# Table of density of states near the Fermi level and maximum atomic spin moment: point defects in crystals that contain cobalt

I used the unnamed code with r2SCAN to calculate the density of states near the Fermi level and maximum atomic spin moment of the 14 point defects in crystals that contain cobalt in this table.

```
crystal,crystal structure,defect,DOS within 0.4 eV of the Fermi level (states/eV per atom),max. spin moment of an atom (μB)
TaCo2,cubic Laves,"Hf-doped, cell of 24 atoms",1.0,1.490
Co5Ni4,I4/mmm,"Co vacancy (next to 6 Co and 6 Ni), cell of 26 atoms",1.0,2.055
NbCo4Pt,F-43m,"Pt-on-Co antisite, cell of 24 atoms",0.9,1.853
TaCo4Ir,F-43m,"Fe-doped, cell of 24 atoms",0.9,2.858
FeCo8Ni3,P-31m,"Co-on-Ni antisite (site 2 of 2), cell of 36 atoms",0.8,2.823
Ta4Co2N,Fd-3m,"B interstitial, cell of 29 atoms",0.7,1.282
TiCo,CsCl type,"far pair of Fe dopants, cell of 32 atoms",0.6,1.442
NbAlCo2,Heusler,"Nb vacancy, cell of 31 atoms",0.5,1.055
GaCo,CsCl type,"Pb-doped, cell of 32 atoms",0.5,0.869
CrCo2Si,Heusler,"Sn-doped, cell of 32 atoms",0.4,2.177
TiAlCo2,Heusler,"Cd-doped, cell of 32 atoms",0.4,0.815
CoSi2,fluorite,"Co-on-Si antisite, cell of 48 atoms",0.4,1.819
MnCo2Si,Heusler,"As-doped, cell of 32 atoms",0.3,3.224
HfCo2Sn,Heusler,"Pd-doped, cell of 32 atoms",0.2,1.338
```

Set side by side, the densities of states near the Fermi level and maximum atomic spin moments of these crystals show no clear pattern. I split the table: the 3 crystals that contain tantalum average 0.9 states/eV per atom in density of states near the Fermi level, the remaining ones 0.5 states/eV per atom.